**Values of formation energy, density of states near the Fermi level and mean nearest-neighbour distance obtained for crystals that contain tungsten**

The table below lists the formation energy, density of states near the Fermi level and mean nearest-neighbour distance of 8 crystals that contain tungsten, as calculated with PBE in VASP 6.6.1.

| crystal | formation energy (eV/atom) | DOS within 0.2 eV of the Fermi level (states/eV per atom) | mean nearest-neighbour distance (Å) |
|---|---|---|---|
| HfTi2WC4 (C2/m) | -0.712 | 0.30 | 2.18 |
| TaWN2 (P-6m2) | -0.594 | 0.42 | 2.21 |
| VWSi2 (Pmm2) | -0.185 | 0.65 | 2.52 |
| Ti3WSi4 (Pmm2) | -0.387 | 0.50 | 2.63 |
| RhW (CsCl type) | 0.384 | 1.73 | 2.71 |
| W5Mo2 (C2/m) | -0.003 | 0.51 | 2.75 |
| W6Mo (R-3) | -0.004 | 0.46 | 2.75 |
| AgPtW2 (Pmm2) | 0.243 | 0.55 | 2.76 |

Of the crystals in the table, AgPtW2 had the largest mean nearest-neighbour distance, at 2.76 Å, and HfTi2WC4 the smallest, at 2.18 Å. Crystals with a larger mean nearest-neighbour distance tended to have a higher formation energy as well. One exception was W5Mo2, whose mean nearest-neighbour distance of 2.75 Å was larger than the 2.71 Å of RhW, while its formation energy, -0.003 eV/atom, was lower than that of RhW, 0.384 eV/atom.